# Minimum direct gaps across crystals of space group I-4

Here are the minimum direct gaps of 12 crystals of space group I-4, as obtained from HSE06@PBE calculations with GPAW. All geometries come from an earlier relaxation with r2SCAN. The mean atomic mass is not a calculated result. It follows directly from the chemical formula.

```
crystal     mean atomic mass (u)  minimum direct gap (eV)
Na2HgI4                    107.7                      3.2
ZnSnPbSe4                  101.0                      1.8
GeSnSe4                     84.5                      2.3
ZnAlGaSe4                   68.3                      2.9
NaLaZrHfO6                  52.8                      5.9
Al2CdS4                     42.1                      3.9
ZnAlGaS4                    41.5                      4.0
Si9Sn                       37.1                      1.8
Zr2NbAlO8                   35.9                      5.2
ZnAlGaO4                    32.3                      4.7
GaPO4                       27.4                      7.0
BeSO4                       17.5                      9.4
```

Replacing one element by the next one down its group decreases the minimum direct gap at each step: ZnAlGaO4 4.7 eV, ZnAlGaS4 4.0 eV, ZnAlGaSe4 2.9 eV. The mean atomic mass and the minimum direct gap tend to move in opposite directions in this table. Na2HgI4 has a higher mean atomic mass than Si9Sn (107.7 u vs. 37.1 u), yet the minimum direct gap of Na2HgI4 is larger: 3.2 eV vs. 1.8 eV. Of these crystals, 5 contain oxygen. Their mean minimum direct gap is 6.4 eV, while the others have a mean of 2.8 eV.